Listed in this table are 7 films that contain gallium, together with their band gap, mean nearest-neighbour distance, surface energy and ionisation energy. All values were calculated with PBE using GPAW 26.7.0.

```
crystal            crystal structure    film  band gap (eV)  mean nearest-neighbour distance (Å)  surface energy (J/m²)  ionisation energy (eV)
AgGaS2(110)                    I-42d   4.1 Å            2.4                                 2.30                   0.28                     6.3
GaAlAs2(100)                  Pmn2_1   4.1 Å            1.9                                 2.43                   0.48                     5.6
GaAs(10-10)                 wurtzite   7.0 Å            1.1                                 2.45                   0.47                     5.0
LiGaAsI(11-20)                   R3m  12.4 Å            1.1                                 2.56                   0.32                     5.0
AlGa2SbAs2(11-20)               P3m1   8.3 Å            0.9                                 2.51                   0.51                     4.9
BaGa2As2(010)                 P2_1/c  10.1 Å            0.6                                 2.62                   0.74                     4.0
Ga2Te3(010)                       Cc   6.4 Å            0.6                                 2.60                   0.25                     5.0
```

In general, a larger mean nearest-neighbour distance is accompanied by a smaller band gap, though the relation is not strict. Compare LiGaAsI(11-20) and AlGa2SbAs2(11-20): the mean nearest-neighbour distance is larger for LiGaAsI(11-20) (2.56 Å against 2.51 Å), whereas the band gap of LiGaAsI(11-20) is larger (1.1 eV against 0.9 eV). This does not follow the tendency.